## Crystals that contain bismuth, with computed band gaps

For 8 crystals that contain bismuth, the band gaps were calculated with HSE06, using VASP 6.6.1, and the results are collected in the following table. The crystal structures had been relaxed with PBE+D3(BJ) before these calculations were made. The mean atomic mass is not a result of the calculations but follows directly from the chemical formula.

| crystal | band gap (eV) | mean atomic mass (u) |
|---|---|---|
| Bi4Sb4Te11Se (Pm) | 0.366 | 140 |
| ScBi2SbTe6 (Cm) | 0.964 | 135 |
| BiSb3Te6 (C2/m) | 0.222 | 134 |
| MnBi2Te2Se2 (R-3m) | 1.235 | 127 |
| Bi3Sb4AsTe6Se6 (Pm) | 0.383 | 121 |
| TiZnBi2O6 (P4mm) | 2.587 | 63 |
| BiF5 (I4/m) | 3.944 | 51 |
| AuBiH4O4 (P2/m) | 3.251 | 47 |

The band gap ranges from 0.222 eV for BiSb3Te6 to 3.944 eV for BiF5. A tendency can be seen in the table: where the mean atomic mass is higher, the band gap is usually smaller. The trend does not hold for Bi4Sb4Te11Se and BiSb3Te6: although Bi4Sb4Te11Se has the higher mean atomic mass of the two (140 u against 134 u), its band gap of 0.366 eV is larger than the 0.222 eV of BiSb3Te6. The 5 crystals that contain tellurium have a mean band gap of 0.634 eV, whereas the mean for the others is 3.261 eV.